# A worked example: minimum direct gaps in crystals that contain oxygen

We calculated the minimum direct gaps of 15 crystals that contain oxygen with PBE+D3(BJ), running the calculations in VASP 6.6.1. The table gathers the results. Before these calculations, the crystal structures had been relaxed with a different method, PBE. The mean atomic mass is listed for convenience. It is taken from the formula, not from the calculations.

| crystal | structure | minimum direct gap (eV) | mean atomic mass (u) |
|---|---|---|---|
| RbLuSO | R3m | 2.1 | 77.12 |
| Bi2SiO5 | Cmc2_1 | 2.7 | 65.75 |
| RbLaO2 | R-3m | 3.5 | 64.09 |
| LaSO | Cmce | 2.0 | 62.32 |
| ZnIn4CdO8 | F-43m | 1.1 | 54.65 |
| GeSnO4 | P2_1/c | 0.8 | 42.56 |
| ZnO | rock salt | 2.0 | 40.69 |
| Na2SrSnO4 | P-6m2 | 1.1 | 39.54 |
| SiGeN2O | Cm | 3.3 | 28.95 |
| AlAsO4 | P3_221 | 3.8 | 27.65 |
| AlPO4 | I-4 | 5.6 | 20.33 |
| AlPO4 | P3_121 | 5.6 | 20.33 |
| SiO2 | P6_222 | 5.7 | 20.03 |
| SrLi8CdB4O12 | P2/m | 3.6 | 18.88 |
| SrCaLi8B4O12 | P2/m | 4.6 | 16.09 |

Scanning the minimum direct gap column, you will find the largest value for SiO2, at 5.7 eV, and the smallest for GeSnO4, at 0.8 eV. A crystal with a higher mean atomic mass will, more often than not, have a smaller minimum direct gap. Not every pair follows this rule. RbLuSO has a higher mean atomic mass than GeSnO4 (77.12 u against 42.56 u), yet its minimum direct gap is larger: 2.1 eV against 0.8 eV. Averaged over the 3 crystals that contain aluminium, the minimum direct gap is 5.0 eV, compared with 2.7 eV for the remaining crystals.